The table below lists the mean nearest-neighbour distance and band gap of 19 sheets that contain sulfur, calculated with LDA in SIESTA 5.4.2.

<table>
<tr><th>crystal</th><th>form</th><th>mean nearest-neighbour distance (Å)</th><th>band gap (eV)</th></tr>
<tr><td>ScBiS3</td><td>single layer</td><td>2.5217</td><td>1.94</td></tr>
<tr><td>MoS2</td><td>parallel, S over S</td><td>2.3891</td><td>1.59</td></tr>
<tr><td>Pt3Se5S</td><td>single layer</td><td>2.4630</td><td>1.34</td></tr>
<tr><td>Pt2SnSe3S3</td><td>single layer</td><td>2.4369</td><td>0.98</td></tr>
<tr><td>Bi2Sb2Te3S3</td><td>single layer</td><td>2.8031</td><td>0.95</td></tr>
<tr><td>WMoSe2S2</td><td>3 layers</td><td>2.4321</td><td>0.92</td></tr>
<tr><td>HfS2</td><td>4 layers</td><td>2.5115</td><td>0.80</td></tr>
<tr><td>SnSeS</td><td>4 layers</td><td>2.6367</td><td>0.66</td></tr>
<tr><td>CrSBr</td><td>single layer</td><td>2.3813</td><td>0.32</td></tr>
<tr><td>ReMoS4</td><td>single layer</td><td>2.3754</td><td>0.00</td></tr>
<tr><td>NbS2</td><td>turned 180°, S over a hollow</td><td>2.4534</td><td>0.00</td></tr>
<tr><td>PtSnTe2S2</td><td>single layer</td><td>2.5360</td><td>0.00</td></tr>
<tr><td>Nb2CS2</td><td>3 layers</td><td>2.3166</td><td>0.00</td></tr>
<tr><td>NbPtTe2SeS</td><td>single layer</td><td>2.5539</td><td>0.00</td></tr>
<tr><td>GaIn2S4</td><td>2 layers</td><td>2.4412</td><td>0.00</td></tr>
<tr><td>MoTeS</td><td>3 layers</td><td>2.5100</td><td>0.00</td></tr>
<tr><td>Cu2TeS</td><td>single layer</td><td>2.3640</td><td>0.00</td></tr>
<tr><td>TaS2</td><td>parallel, S over a hollow</td><td>2.4459</td><td>0.00</td></tr>
<tr><td>MoSnS4</td><td>single layer</td><td>2.4348</td><td>0.00</td></tr>
</table>

Within this set, the mean nearest-neighbour distance shows no evident dependence on the band gap.